### Table of band gap on the k-point mesh, lattice parameter a and formation energy: crystals of space group Imma that contain fluorine

The following table gives band gap on the k-point mesh, lattice parameter a and formation energy for 9 crystals of space group Imma that contain fluorine. These are calculated values, obtained with VASP at the PBE+U level. Gaps under 0.1 eV are given as zero.

```json
[
  {"crystal": "CsScMnF6", "gap on the k-point mesh (eV)": 4.0, "a (Å)": 7.70, "formation energy (eV/atom)": -3.62},
  {"crystal": "RbMnAlF6", "gap on the k-point mesh (eV)": 4.1, "a (Å)": 7.25, "formation energy (eV/atom)": -3.45},
  {"crystal": "K2MnCrF7", "gap on the k-point mesh (eV)": 2.8, "a (Å)": 7.75, "formation energy (eV/atom)": -3.11},
  {"crystal": "RbCrCdF6", "gap on the k-point mesh (eV)": 3.7, "a (Å)": 7.66, "formation energy (eV/atom)": -2.90},
  {"crystal": "CsCrNiF6", "gap on the k-point mesh (eV)": 3.7, "a (Å)": 7.38, "formation energy (eV/atom)": -2.89},
  {"crystal": "K2MnCoF7", "gap on the k-point mesh (eV)": 0.3, "a (Å)": 7.75, "formation energy (eV/atom)": -2.80},
  {"crystal": "Na2CrCuF7", "gap on the k-point mesh (eV)": 0.0, "a (Å)": 7.24, "formation energy (eV/atom)": -2.73},
  {"crystal": "CsBeNiF6", "gap on the k-point mesh (eV)": 1.9, "a (Å)": 6.58, "formation energy (eV/atom)": -2.67},
  {"crystal": "CsCoPtF5", "gap on the k-point mesh (eV)": 0.9, "a (Å)": 6.80, "formation energy (eV/atom)": -2.19}
]
```

A larger band gap on the k-point mesh tends to go with a lower formation energy, although not in every case. Compare CsBeNiF6 with K2MnCoF7: band gap on the k-point mesh 1.9 eV against 0.3 eV, formation energy -2.67 eV/atom against -2.80 eV/atom. Here the larger band gap on the k-point mesh comes with a higher formation energy, contrary to the tendency. CsCoPtF5 shows the highest formation energy in the table, at -2.19 eV/atom, whilst CsScMnF6 shows the lowest, at -3.62 eV/atom. The 4 crystals that contain manganese have a mean formation energy of -3.25 eV/atom, against -2.68 eV/atom for the remainder.